A look at density of states near the Fermi level, work function, surface energy and mean nearest-neighbour distance in films with (001) faces

The table below gathers 10 films with (001) faces and gives their density of states near the Fermi level, work function, surface energy and mean nearest-neighbour distance, all calculated with LDA in CP2K.

| crystal | crystal structure | film | DOS within 0.2 eV of the Fermi level (states/eV per atom) | work function (eV) | surface energy (J/m²) | mean nearest-neighbour distance (Å) |
|---|---|---|---|---|---|---|
| ZrN(001) | rock salt | 6.9 Å | 0.31 | 2.66 | 1.8 | 2.201 |
| MnSe(001) | rock salt | 12.8 Å | 0.59 | 3.90 | 0.6 | 2.569 |
| TiSiGe(001) | C2/c | 6.5 Å | 0.95 | 4.08 | 2.1 | 2.545 |
| LaC2(001) | I4/mmm | 13.1 Å | 0.30 | 4.30 | 1.0 | 1.697 |
| In2Ni3Bi2(001) | C2/m | 5.1 Å | 0.58 | 4.36 | 0.9 | 2.498 |
| Al(001) | fcc | 10.1 Å | 0.46 | 4.42 | 1.1 | 2.804 |
| TiSi2(001) | Cmcm | 5.4 Å | 0.49 | 4.67 | 2.1 | 2.452 |
| NiSi(001) | P2_13 | 4.5 Å | 0.41 | 4.90 | 1.3 | 2.244 |
| VO2(001) | rutile | 5.6 Å | 0.51 | 5.07 | 1.6 | 1.765 |
| CuSe2(001) | Pa-3 | 12.1 Å | 0.56 | 5.11 | 0.4 | 2.400 |

Knowing the mean nearest-neighbour distance of a crystal here says little about its work function, as the two do not follow each other in any clear way. A near tie in mean nearest-neighbour distance (2.201 Å for ZrN(001), 2.244 Å for NiSi(001)) does not carry over to the work function, which is 2.66 eV for ZrN(001) and 4.90 eV for NiSi(001). Of all the crystals listed, CuSe2(001) has the largest work function, namely 5.11 eV, and ZrN(001) the smallest, namely 2.66 eV.